### Computed ionisation energy and band gap of films that contain oxygen

Below are 11 films that contain oxygen with their ionisation energy and band gap. The values were calculated with HSE06@PBE, using GPAW 26.7.0. These values rest on structures relaxed with PBE.

```
crystal         crystal structure                   film  ionisation energy (eV)  band gap (eV)
Hf3W2O10(001)                   –  8 Å, W at the surface                    4.47          1.485
NaLaSeO(11-20)                R3m                 12.0 Å                    4.70          2.618
Na2HgO2(110)               I4/mmm                  4.9 Å                    6.09          3.510
MgZnO2(010)                  C2/m                  7.6 Å                    6.23          2.447
SnO2(001)                  rutile                  4.9 Å                    7.65          1.853
SiGeN2O(100)                 P2_1                 19.3 Å                    7.77          4.304
AlInO3(010)                    Cc                 12.3 Å                    7.86          3.705
ZnBe3O4(010)                 Amm2                 17.0 Å                    7.91          4.179
YNbO4(001)                   P2/c                 10.6 Å                    8.42          5.544
GeO2(001)                P4_32_12                  7.3 Å                    9.49          3.719
SiO2(0001)                 P3_221                 11.0 Å                    9.76          5.544
```

In most cases, the crystal with the larger band gap also has the higher ionisation energy. Compare NaLaSeO(11-20) with SnO2(001): band gap 2.618 eV against 1.853 eV, ionisation energy 4.70 eV against 7.65 eV. The band gap of NaLaSeO(11-20) is larger, and still its ionisation energy is lower.